We now look at 6 point defects in crystals that contain silicon. Their gap between filled and empty levels and maximum atomic spin moment, as given below, come from r2SCAN+SOC calculations carried out in VASP. Before these calculations, the structures were relaxed with a different method, r2SCAN.

| crystal | crystal structure | defect | gap between filled and empty levels (eV) | max. spin moment of an atom (μB) |
|---|---|---|---|---|
| SiC | wurtzite | V-doped, cell of 36 atoms | 0.000 | 1.0 |
| CoSi | P2_13 | 25% Be | 0.000 | 0.6 |
| SiS2 | I-42d | Ni-doped, cell of 24 atoms | 0.498 | 1.0 |
| MgSiN2 | Pna2_1 | V-doped, cell of 32 atoms | 0.810 | 1.0 |
| SiO2 | I-42d | 12.5% Fe | 0.906 | 3.3 |
| Mg2SiO4 | Cmc2_1 | B-doped, cell of 42 atoms | 1.309 | 0.5 |

For the maximum atomic spin moment, the two extremes are SiO2 with 12.5% Fe, at 3.3 μB, and B-doped Mg2SiO4, at 0.5 μB. The gap between filled and empty levels does not follow the maximum atomic spin moment in any clear way across this table.